## Calculated lattice parameter b, lattice parameter a and density of crystals of space group Pmmm that contain oxygen

This table covers 6 crystals of space group Pmmm that contain oxygen. For each crystal it gives the lattice parameter b, lattice parameter a and density. The values come from calculations with optB88-vdW, run in CP2K 2026.2.

```
crystal      b (Å)  a (Å)  density (g/cm³)
BaCaZrHfO6  5.8805  4.155             6.27
BaSrZrHfO6  5.9070  4.177             6.72
BaZrHfPbO6  5.9287  4.196             7.99
ZrHfSi2O8   6.4571  2.989             5.93
ZrHfGe2O8   6.6299  3.102             6.57
ZrHfSn2O8   6.8346  3.251             6.92
```

The table shows a tendency. The lattice parameter a mostly grows with the density. ZrHfGe2O8 and BaCaZrHfO6 go against this tendency. The density of ZrHfGe2O8 is higher, at 6.57 g/cm³ against 6.27 g/cm³. Yet its lattice parameter a is smaller, at 3.102 Å against 4.155 Å.

BaZrHfPbO6 has the highest density in the table, at 7.99 g/cm³. ZrHfSi2O8 has the lowest, at 5.93 g/cm³. In the series ZrHfSi2O8 5.93 g/cm³, ZrHfGe2O8 6.57 g/cm³, ZrHfSn2O8 6.92 g/cm³, one element is replaced by the next one down its group. The density increases with each step.